We calculated the degree of spin polarisation near the Fermi level, density of states near the Fermi level and maximum atomic spin moment of 7 crystals of space group P3m1 with LDA, using FLEUR MaX-R8.1. The results are listed below. The crystal structures were relaxed with PBEsol before these calculations.

| crystal | degree of spin polarisation (%) | DOS within 0.2 eV of the Fermi level (states/eV per atom) | max. spin moment of an atom (μB) |
|---|---|---|---|
| AlCoNi | 27 | 1.2 | 0.79 |
| CoCuPt | 62 | 0.9 | 1.68 |
| MnCoRu2Ge2 | 69 | 0.5 | 2.94 |
| Fe2Co5Pt3 | 39 | 1.3 | 2.37 |
| MnCoMo2Ge2 | 3 | 0.7 | 2.45 |
| MnFe2CoGe2 | 69 | 0.7 | 2.62 |
| CoNiPt | 69 | 1.2 | 1.77 |

The density of states near the Fermi level and the maximum atomic spin moment tend to move in opposite directions: a higher density of states near the Fermi level usually comes with a smaller maximum atomic spin moment. The tendency does not hold for Fe2Co5Pt3 and CoCuPt. Although Fe2Co5Pt3 has a higher density of states near the Fermi level (1.3 states/eV per atom against 0.9 states/eV per atom), its maximum atomic spin moment of 2.37 μB is larger than the 1.68 μB of CoCuPt. Fe2Co5Pt3 has the highest density of states near the Fermi level in the table, 1.3 states/eV per atom, and MnCoRu2Ge2 has the lowest density of states near the Fermi level, 0.5 states/eV per atom.